Calculated band gaps of crystals of space group Imm2 that contain arsenic

For 12 crystals of space group Imm2 that contain arsenic, the band gaps were calculated with LAK using VASP, and the results are given below. These calculations start from structures relaxed with another method, r2SCAN. The mean atomic mass requires no calculation beyond the formula itself.

```
crystal	band gap (eV)	mean atomic mass (u)
LaYRh2As2	0.0	97.2
In3SbAsP	0.5	95.4
Ga3Sb2As	0.6	87.9
AlGa2Sb2As	0.8	80.8
AlIn4As4P	1.0	81.7
B5Sb3As2	1.1	56.9
AlIn2As3	1.3	80.2
Ga5As4P	1.7	67.9
Al5As4P	2.1	46.6
Rb2Al2As2O7	3.9	37.4
Cs2Al2As2O7	3.9	44.7
CsRbAl2As2O7	4.0	41.1
```

Of all entries, CsRbAl2As2O7 has the largest band gap, 4.0 eV, and LaYRh2As2 the smallest, 0.0 eV. As a tendency, mean atomic mass and band gap move in opposite directions across these crystals. Compare AlIn4As4P and AlGa2Sb2As: the mean atomic mass is 81.7 u for AlIn4As4P and 80.8 u for AlGa2Sb2As, yet the band gap of AlIn4As4P, 1.0 eV, is larger than that of AlGa2Sb2As, 0.8 eV. The mean band gap is 3.9 eV among the 3 crystals that contain oxygen and 1.0 eV among the others.